Crystals of space group P1: density and mean nearest-neighbour distance from calculation

Tblite 0.8.0 calculations at the GFN1-xTB level supplied the density and mean nearest-neighbour distance of the 10 crystals of space group P1 collected here. No calculation is behind the mean atomic mass. The formula of each crystal determines it.

\begin{tabular}{lrrr}
\hline
crystal & mean atomic mass (u) & density (g/cm³) & mean nearest-neighbour distance (Å) \\
\hline
Sc2Al6Ga3InP12 & 39.5 & 3.02 & 2.3777 \\
ScAl6Ga3In2P12 & 42.4 & 3.17 & 2.3903 \\
Al5InAs3P3 & 47.3 & 3.54 & 2.3912 \\
AlGaInP3 & 50.7 & 3.64 & 2.4304 \\
Al3Ga2InAs2P4 & 50.7 & 3.75 & 2.4064 \\
Al3Ga2In3As2P6 & 56.3 & 4.02 & 2.4129 \\
Al3Ga3As4P2 & 54.3 & 4.03 & 2.4034 \\
Al6GaInAs8 & 59.1 & 4.41 & 2.4167 \\
Zr4Se5S3 & 71.3 & 5.33 & 2.6172 \\
Y2Ga9InN12 & 45.3 & 5.91 & 1.9773 \\
\hline
\end{tabular}

Y2Ga9InN12 has the smallest mean nearest-neighbour distance in the set, 1.9773 Å, while that of Zr4Se5S3 is the largest, at 2.6172 Å. In most rows, mean nearest-neighbour distance and mean atomic mass move together: a larger mean nearest-neighbour distance usually comes with a higher mean atomic mass.

One pair that goes against it is AlGaInP3 and Al3Ga2In3As2P6. Although AlGaInP3 has the larger mean nearest-neighbour distance, 2.4304 Å compared with 2.4129 Å, its mean atomic mass of 50.7 u is lower than the 56.3 u of Al3Ga2In3As2P6. A close match in mean nearest-neighbour distance does not guarantee one in mean atomic mass. ScAl6Ga3In2P12 (2.3903 Å) and Al3Ga2In3As2P6 (2.4129 Å) show this, with mean atomic masses of 42.4 u and 56.3 u.

Whether every crystal here can actually be made is a question these calculations cannot answer, and some are known only on paper.